**Volumes per atom of crystals of space group P6_3/mmc**

Calculations with revTPSS, run in VASP, supplied the volumes per atom of the 12 crystals of space group P6_3/mmc collected in the table below. One column stands apart: the mean atomic mass is read off the formula, not obtained from the calculations.

```
crystal  volume per atom (Å³)  mean atomic mass (u)
C                       5.661                 12.01
TiC                    12.055                 29.94
SrTiO3                 12.523                 36.70
Ca                     41.934                 40.08
ZrBeSi                 14.328                 42.77
ScAgO2                 13.956                 46.21
ZrC                    15.300                 51.62
CsMgCl3                29.293                 52.71
Nb2AlC                 14.421                 56.20
Mn2Sn                  15.370                 76.20
HfC                    14.621                 95.25
La                     35.318                138.91
```

- C has the smallest volume per atom in the table (5.661 Å³), and Ca the largest (41.934 Å³).
- Broadly speaking, a higher mean atomic mass goes hand in hand with a larger volume per atom in this table.
- Nb2AlC and Ca go against the tendency: Nb2AlC has the higher mean atomic mass of the two (56.20 u against 40.08 u), while its volume per atom is smaller (14.421 Å³ against 41.934 Å³).
- The same kind of departure appears for HfC and CsMgCl3. Here HfC is the crystal with the higher mean atomic mass, at 95.25 u rather than 52.71 u, but its volume per atom, 14.621 Å³, is smaller than the 29.293 Å³ of CsMgCl3.
- When only one element changes, down a group of the periodic table, the volume per atom goes up at some steps and down at others: TiC 12.055 Å³, ZrC 15.300 Å³, HfC 14.621 Å³.